The table below lists the formation energy and volume per atom of 17 crystals that contain oxygen, as calculated with PBE+U in VASP 6.6.1.

```json
[
  {"crystal": "Rb2V4MnO13 (I4mm)", "formation energy (eV/atom)": -2.23, "volume per atom (Å³)": 17.7},
  {"crystal": "Fe3CoSb8O16 (C222)", "formation energy (eV/atom)": -1.69, "volume per atom (Å³)": 16.5},
  {"crystal": "RbNiAsO4 (R-3)", "formation energy (eV/atom)": -1.79, "volume per atom (Å³)": 16.0},
  {"crystal": "Sr4MnWO8 (Cmmm)", "formation energy (eV/atom)": -2.83, "volume per atom (Å³)": 15.1},
  {"crystal": "LiFe2BiO4 (P4/nmm)", "formation energy (eV/atom)": -1.65, "volume per atom (Å³)": 14.0},
  {"crystal": "Sr3FeMoO7 (I4mm)", "formation energy (eV/atom)": -2.66, "volume per atom (Å³)": 13.9},
  {"crystal": "Sr2Co2O5 (Cc)", "formation energy (eV/atom)": -2.19, "volume per atom (Å³)": 13.7},
  {"crystal": "VMoO3F2 (Cmcm)", "formation energy (eV/atom)": -2.46, "volume per atom (Å³)": 13.5},
  {"crystal": "La4TiCr2O12 (R-3)", "formation energy (eV/atom)": -3.28, "volume per atom (Å³)": 12.3},
  {"crystal": "GdGaO3 (Pnma)", "formation energy (eV/atom)": -3.06, "volume per atom (Å³)": 11.7},
  {"crystal": "Mg2Nb2Mn2O9 (P-3c1)", "formation energy (eV/atom)": -2.83, "volume per atom (Å³)": 11.7},
  {"crystal": "NbVO4 (Pbcn)", "formation energy (eV/atom)": -2.83, "volume per atom (Å³)": 11.3},
  {"crystal": "V2TeO6 (P4_2/mnm)", "formation energy (eV/atom)": -2.16, "volume per atom (Å³)": 11.2},
  {"crystal": "Mn2SbO6 (P4_2/mnm)", "formation energy (eV/atom)": -1.90, "volume per atom (Å³)": 11.0},
  {"crystal": "Mn2AlO5 (Cmcm)", "formation energy (eV/atom)": -2.33, "volume per atom (Å³)": 10.9},
  {"crystal": "Na3V2NiO6 (P-1)", "formation energy (eV/atom)": -2.10, "volume per atom (Å³)": 10.8},
  {"crystal": "Na4FeNi3O8 (C2/m)", "formation energy (eV/atom)": -1.46, "volume per atom (Å³)": 10.5}
]
```

In this table, the volume per atom and the formation energy show no clear relation. LiFe2BiO4 (volume per atom 14.0 Å³, formation energy -1.65 eV/atom) and Sr3FeMoO7 (volume per atom 13.9 Å³, formation energy -2.66 eV/atom) agree closely in the first property and differ clearly in the second.